For 9 films with (11-20) faces we calculated the work function, surface energy and density of states near the Fermi level with PBE in GPAW 26.7.0, and the results are gathered in the table below.

| crystal | crystal structure | film | work function (eV) | surface energy (J/m²) | DOS within 0.2 eV of the Fermi level (states/eV per atom) |
|---|---|---|---|---|---|
| Si6SnC(11-20) | R3m | 11.3 Å | 4.225 | 0.8 | 0.28 |
| CaSi2(11-20) | CdI2 type | 7.8 Å | 3.816 | 0.8 | 0.38 |
| HfTiC2(11-20) | R-3m | 8.0 Å | 3.835 | 3.5 | 0.40 |
| ScVC2(11-20) | R-3m | 7.7 Å | 3.816 | 2.5 | 0.41 |
| IrRuSi4(11-20) | R-3m | 6.0 Å | 4.694 | 1.2 | 0.46 |
| ZrHfN2(11-20) | P-6m2 | 9.5 Å | 3.801 | 2.5 | 0.50 |
| TiBeB(11-20) | P-6m2 | 4.9 Å | 4.271 | 3.3 | 0.68 |
| Nb2C(11-20) | CdI2 type | 6.3 Å | 3.342 | 3.1 | 0.88 |
| CoIr(11-20) | R-3m | 5.3 Å | 4.839 | 2.6 | 1.53 |

The density of states near the Fermi level does not follow the work function in any recognisable pattern across this set.